The table summarizes PBE+U results from VASP for the formation energy and maximum atomic spin moment of 16 crystals that contain iridium. Unlike the other columns, the mean atomic mass comes from the formula alone rather than from the calculations.

```
crystal      structure  formation energy (eV/atom)  mean atomic mass (u)  max. spin moment of an atom (μB)
GdIrC4            Pbam                        0.36                 66.25                              6.89
Gd2Au2Ir15        R-3m                       -0.07                189.04                              6.88
GdZn6Cu2Ir4       Immm                       -0.27                111.19                              6.91
Eu3Ir4Sn4        I-43m                       -0.51                154.51                              6.74
GdIr4Ge2      P4_2/mnm                       -0.52                153.06                              6.88
Eu2Ga3Ir      P6_3/mmc                       -0.56                117.55                              6.74
EuGa3Ir2          Cmcm                       -0.56                124.26                              6.73
Gd2Al9Ir3         Cmcm                       -0.85                 81.00                              6.93
GdIr2P2         P3_221                       -0.91                120.73                              6.92
Fe7IrO12          C2/m                       -1.37                 38.76                              4.32
SrCo3Ir4O12       Im-3                       -1.38                 61.26                              2.52
Rb6CoIr3O12        R-3                       -1.51                 60.93                              0.87
Mg3FeIrO6         R-3c                       -1.95                 37.91                              4.20
Ba3FeIr2O9    P6_3/mmc                       -2.17                 66.42                              4.21
Ba3NiIrO6         R-3c                       -2.24                 68.99                              1.76
La2FeIrO6       P2_1/c                       -2.65                 62.19                              4.20
```

Of all entries, Gd2Al9Ir3 shows the largest maximum atomic spin moment, 6.93 μB, and Rb6CoIr3O12 the smallest, 0.87 μB. The maximum atomic spin moment and the formation energy tend to rise together, with a larger maximum atomic spin moment generally accompanied by a higher formation energy.

Still, there are departures from the trend, such as GdIr2P2 and Eu3Ir4Sn4. Here GdIr2P2 has the larger maximum atomic spin moment, at 6.92 μB against 6.74 μB, while its formation energy is lower, at -0.91 eV/atom against -0.51 eV/atom. A close match in maximum atomic spin moment does not guarantee a similar formation energy. For GdIrC4 and Gd2Al9Ir3, the maximum atomic spin moment is 6.89 μB and 6.93 μB, while the formation energy is 0.36 eV/atom and -0.85 eV/atom. Of the crystals in the table, 7 contain oxygen. Their mean maximum atomic spin moment is 3.15 μB, against 6.85 μB for the others.